The table lists the lattice parameter a and shear modulus of 6 crystals with the rock-salt structure. All values were calculated with revPBE in GPAW.

\begin{tabular}{lrr}
\hline
crystal & a (Å) & shear modulus (GPa) \\
\hline
PbTe & 6.61 & 22.8 \\
PbSe & 6.26 & 26.0 \\
PbS & 6.05 & 28.9 \\
ScBi & 6.07 & 29.3 \\
ScSb & 5.92 & 34.2 \\
ZnO & 4.36 & 60.8 \\
\hline
\end{tabular}

At 60.8 GPa, the shear modulus of ZnO is the highest in the set. At 22.8 GPa, that of PbTe is the lowest. In most cases, a larger lattice parameter a goes with a lower shear modulus. The trend does not hold for ScBi relative to PbS. The lattice parameter a is larger for ScBi (6.07 Å) than for PbS (6.05 Å). The shear modulus of ScBi (29.3 GPa) is nonetheless higher than that of PbS (28.9 GPa). A single element is replaced by the next one down its group in the series PbS 28.9 GPa, PbSe 26.0 GPa, PbTe 22.8 GPa. Each replacement lowers the shear modulus. Crystals that contain lead number 3 in this table. Their mean shear modulus is 25.9 GPa, compared with 41.4 GPa for the others.